For 10 crystals that contain phosphorus, the band gaps given here were computed with PW91, using SIESTA. Atomic positions and cells were taken from a prior relaxation with PBE. The column of mean atomic masses is derived from the formulas and is independent of the calculations. As is usual for PW91, the calculated band gaps are expected to be smaller than measured ones.

```
crystal,structure,mean atomic mass (u),band gap (eV)
La2PN,R-3m,80.7,0.000
SrCd2P2,P-3m1,74.9,0.772
In2PN,P3m1,68.7,0.000
Ga4As3P,R3m,66.8,0.482
Ga5As2P3,R3m,59.1,0.947
Al3InAs2P2,Pm,50.9,1.130
AlInP2,R3m,50.9,1.390
CoP2,P2_1/c,40.3,0.491
AlP,zinc blende,29.0,1.605
Zn2P2O7,C2/m,27.7,3.783
```

The mean atomic mass and the band gap largely move against each other, and a smaller band gap is found mostly among the crystals whose mean atomic mass is higher. Not every pair follows it, however. For SrCd2P2 the mean atomic mass is 74.9 u and for Ga4As3P it is 66.8 u, so SrCd2P2 has the higher mean atomic mass, but its band gap of 0.772 eV is larger than the 0.482 eV found for Ga4As3P. Ga5As2P3 and CoP2 likewise run against the tendency, since Ga5As2P3 combines the higher mean atomic mass of the two, 59.1 u versus 40.3 u, with a band gap of 0.947 eV that is larger than the 0.491 eV found for CoP2.